## Computed values for films with (11-20) faces: ionisation energy and minimum direct gap

Using PBE as implemented in SIESTA 5.4.2, the ionisation energy and minimum direct gap were computed for 12 films with (11-20) faces. The table summarizes these values. The atomic positions and cell shapes were optimized in advance with another method, PBEsol.

```
crystal           crystal structure             film  ionisation energy (eV)  minimum direct gap (eV)
MgScGaO4(11-20)                 R3m            6.6 Å                   5.707                      3.3
La2ScAlO6(11-20)                R-3            5.6 Å                   5.680                      4.1
HgCdSe2(11-20)                 P3m1            6.5 Å                   5.538                      1.7
In2AsP(11-20)                  P3m1            8.4 Å                   5.174                      1.5
Si2GeSn(11-20)                 P3m1  6.1 Å, H-capped                   5.032                      2.5
AlGaInAs3(11-20)               P3m1            8.2 Å                   5.017                      1.4
Ga3As2P(11-20)                 P3m1            9.9 Å                   4.922                      1.3
Ga2SbP(11-20)                  P3m1            6.1 Å                   4.866                      0.8
Si3C(11-20)                    P3m1            6.7 Å                   4.585                      0.5
Al4C3(11-20)                   R-3m            5.0 Å                   4.525                      0.4
GaIn2Sb3(11-20)                P3m1            6.8 Å                   4.466                      0.6
CuScO2(11-20)              P6_3/mmc            8.0 Å                   4.015                      2.2
```

In general, the ionisation energy is higher where the minimum direct gap is larger, with some exceptions. The comparison of CuScO2(11-20) with Ga3As2P(11-20) runs against this pattern. Although CuScO2(11-20) has a larger minimum direct gap (2.2 eV versus 1.3 eV), its ionisation energy of 4.015 eV is lower than that of Ga3As2P(11-20) (4.922 eV). Averaged over the 3 crystals that contain oxygen, the minimum direct gap is 3.2 eV. For the remaining crystals the mean is 1.2 eV.